**Computed band gap and formation energy, crystals of four elements**

ABINIT 10.8.3 was used with PBEsol to calculate the band gap and formation energy of the 17 crystals of four elements tabulated below. Unlike the other columns, the mean atomic mass comes straight from the composition and involves no calculation of the crystal.

```
crystal              band gap (eV)  formation energy (eV/atom)  mean atomic mass (u)
K3LiCr2O8 (P-3m1)            2.940                     -2.0686                    25
ScGaSi2O7 (C2)               4.176                     -2.8196                    26
Sc2AlGaO6 (P-6m2)            3.200                     -3.0659                    28
Si5GeSnC5 (Cm)               0.000                      0.2326                    33
Rb2KAlF6 (Fm-3m)             6.561                     -3.1776                    35
Li2LuYF8 (I-4)               7.460                     -3.7995                    36
Mg2HfTiO6 (Fm-3m)            1.199                     -2.6328                    37
AlGa2InO6 (P-3m1)            2.174                     -2.0436                    38
Al2InBP4 (Pmm2)              0.477                     -0.2964                    38
AlGa3P2N2 (P3m1)             0.000                     -0.3898                    41
GaInCu2O4 (P-3m1)            0.454                     -1.2043                    47
Hf2TiVSi8 (Cm)               0.000                     -0.5556                    57
Li2AgAuO2 (Fmmm)             1.357                     -1.0202                    58
Ga3SbPN (P3m1)               0.000                     -0.0212                    63
Mg4Cu4SnSb3 (P-43m)          0.000                     -0.2696                    70
BaSrPb2O6 (Imm2)             0.393                     -1.7443                    74
TiTaWC3 (P3m1)               0.000                     -0.5516                    75
```

On the whole, formation energy and band gap move in opposite directions: where the formation energy is higher, the band gap tends to be smaller. Al2InBP4 and Hf2TiVSi8 go against this tendency. The formation energy of Al2InBP4 is higher (-0.2964 eV/atom compared with -0.5556 eV/atom), but its band gap, at 0.477 eV, is larger than the 0.000 eV of Hf2TiVSi8. Taking only the 3 crystals that contain lithium, the mean band gap comes to 3.919 eV. The other crystals give a mean of 1.331 eV.